Calculated minimum direct gap and mean nearest-neighbour distance of single layers that contain chlorine

Using SIESTA with PBE, the minimum direct gap and mean nearest-neighbour distance were calculated for each of 14 single layers that contain chlorine, and the table records the results.

```
crystal        minimum direct gap (eV)  mean nearest-neighbour distance (Å)
Hf4P2TeSe3Cl2                      0.3                               2.6065
Zn2PCl                             0.5                               2.3737
MgZnCl4                            4.8                               2.5175
CdCl2                              4.1                               2.6853
CaMgCl4                            5.6                               2.5926
PbCl2                              3.6                               2.9554
CaZnCl4                            4.5                               2.5638
MgHgCl4                            2.9                               2.5916
ZnSnPCl                            0.6                               2.6163
BiCl3                              3.3                               2.7798
MgCdCl4                            4.3                               2.5783
Hf4P2Se3SCl2                       0.4                               2.5763
MgCl2                              6.2                               2.5435
Hf2BrN2Cl                          2.4                               2.3635
```

Comparing the columns for minimum direct gap and mean nearest-neighbour distance revealed no clear tendency in either direction.